# Calculated ionisation energy, electron affinity and minimum direct gap of films with (11-20) faces

The table below lists the ionisation energy, electron affinity and minimum direct gap of 6 films with (11-20) faces. All values were calculated with BEEF-vdW in VASP. The structures were not relaxed in these calculations. They had already been relaxed with HSE06.

| crystal | crystal structure | film | ionisation energy (eV) | electron affinity (eV) | minimum direct gap (eV) |
|---|---|---|---|---|---|
| InHgPSe(11-20) | R3m | 6.3 Å | 5.62 | 4.579 | 1.04 |
| In4AsP3(11-20) | R3m | 10.5 Å | 5.36 | 4.365 | 0.99 |
| AlBPN(11-20) | P3m1 | 4.7 Å | 5.66 | 4.108 | 1.69 |
| KZnP(11-20) | P6_3/mmc | 8.1 Å | 3.99 | 2.756 | 1.24 |
| Mg3N2(11-20) | R-3c | 10.8 Å | 3.20 | 2.711 | 0.49 |
| La2MgHfO6(11-20) | R-3 | 11.4 Å | 6.11 | 2.492 | 3.67 |

It can be seen that ionisation energy and minimum direct gap mostly rise together: the crystals with a higher ionisation energy usually have a larger minimum direct gap. An exception to this tendency is formed by InHgPSe(11-20) and KZnP(11-20). The ionisation energy of InHgPSe(11-20) is higher (5.62 eV against 3.99 eV), yet its minimum direct gap (1.04 eV) is smaller than that of KZnP(11-20) (1.24 eV). For La2MgHfO6(11-20), the ionisation energy is highest in the table, at 6.11 eV. For Mg3N2(11-20), it is lowest, at 3.20 eV.